Calculations with PET-OMat-S, performed in UPET 0.3.1, yield the maximum shift of a host atom and outward shift of the neighbours of the 11 point defects in crystals that contain magnesium listed below.

| crystal | crystal structure | defect | max. shift of a host atom (Å) | mean outward shift of neighbours (Å) |
|---|---|---|---|---|
| MgCr2O4 | spinel | Mg vacancy, cell of 27 atoms | 0.114 | 0.1 |
| MgCu4Sn | F-43m | Sn-on-Cu antisite, cell of 24 atoms | 0.145 | 0.1 |
| Mg2CoO4 | spinel | Mg-on-Co antisite, cell of 28 atoms | 0.149 | 0.1 |
| MgZnGe2O6 | Pmc2_1 | Zn vacancy, cell of 39 atoms | 0.227 | 0.1 |
| Mg4Si3SnN8 | C2 | Sn-on-Mg antisite (site 1 of 3), cell of 32 atoms | 0.296 | 0.2 |
| Mg2SeS | R3m | S vacancy (site 1 of 2), cell of 31 atoms | 0.317 | -0.1 |
| Mg3TeO6 | R-3 | Te-on-Mg antisite, cell of 40 atoms | 0.374 | 0.2 |
| MgAl2C2 | P-3m1 | C-on-Al antisite, cell of 30 atoms | 0.419 | -0.2 |
| Mg4CdS5 | R3m | S vacancy (site 4 of 5), cell of 29 atoms | 0.790 | -0.2 |
| Mg3ZnTe2S2 | Cmm2 | Te vacancy, cell of 31 atoms | 0.926 | -0.2 |
| Mg3Cd3Te5Se | P3m1 | Te vacancy (site 1 of 5), cell of 35 atoms | 1.161 | -0.4 |

The maximum shift of a host atom ranges from 0.114 Å for the Mg vacancy in MgCr2O4 to 1.161 Å for the Te vacancy in Mg3Cd3Te5Se. Crystals with a larger outward shift of the neighbours tend to have a smaller maximum shift of a host atom. Of the Sn-on-Mg antisite in Mg4Si3SnN8 and the Mg vacancy in MgCr2O4, it is the Sn-on-Mg antisite in Mg4Si3SnN8 that has the larger outward shift of the neighbours (0.2 Å, against 0.1 Å for the Mg vacancy in MgCr2O4). Its maximum shift of a host atom, however, is larger: 0.296 Å against 0.114 Å.